Calculated density and elastic constant C44 of crystals that contain ruthenium

Below we give the density and elastic constant C44 for 7 crystals that contain ruthenium, as calculated with PET-OMAD-S in UPET.

```
crystal	structure	density (g/cm³)	C44 (GPa)
Ba2RuH6	Fm-3m	5.0	17.22
NbRuSi	half-Heusler	7.4	40.67
Al3NiRhRu	P4mm	7.5	109.28
TaAl2Ru	I4/mmm	9.3	77.44
Cu2AgRu	P3m1	10.5	46.06
TaNbRu2	P4/mmm	12.7	66.51
HfAlIrRu	F-43m	13.8	112.77
```

The density and the elastic constant C44 follow a common trend: where the density is higher, the elastic constant C44 is usually higher too. One exception is Cu2AgRu: its density is higher than that of Al3NiRhRu (10.5 g/cm³ against 7.5 g/cm³), yet its elastic constant C44 is lower (46.06 GPa against 109.28 GPa).